Results for crystals of space group R3m: mean nearest-neighbour distances

This table lists the mean nearest-neighbour distances of 13 crystals of space group R3m, calculated with PBEsol in GPAW 26.7.0. The mean atomic mass is taken from the formula rather than from the calculations.

| crystal | mean nearest-neighbour distance (Å) | mean atomic mass (u) |
|---|---|---|
| AgAu3Pb4 | 2.92 | 190.95 |
| YTaWMo3 | 2.82 | 123.59 |
| Sc2Ni2SnTe | 2.58 | 75.60 |
| CdHgS2 | 2.53 | 94.28 |
| ZnCdAsCl | 2.50 | 72.04 |
| Re4As6S3 | 2.38 | 99.27 |
| CuSiBiS | 2.32 | 83.17 |
| Si3Ge3PbC | 2.19 | 65.17 |
| Ti2TaNbC4 | 2.18 | 52.20 |
| BeSiP2 | 2.17 | 24.76 |
| ZrHfPb2O6 | 2.11 | 78.01 |
| Si2GeC | 2.03 | 35.20 |
| VTlC2 | 1.96 | 69.84 |

AgAu3Pb4 comes out on top for mean nearest-neighbour distance with 2.92 Å, while VTlC2 sits at the bottom with 1.96 Å. On the whole, a larger mean nearest-neighbour distance goes along with a higher mean atomic mass in this table. Sc2Ni2SnTe and Re4As6S3 go against the trend. With 2.58 Å against 2.38 Å, Sc2Ni2SnTe has the larger mean nearest-neighbour distance, yet its mean atomic mass of 75.60 u is lower than the 99.27 u of Re4As6S3.

Some of these crystals exist only on paper, and calculations of this kind can't say whether all of them can be made.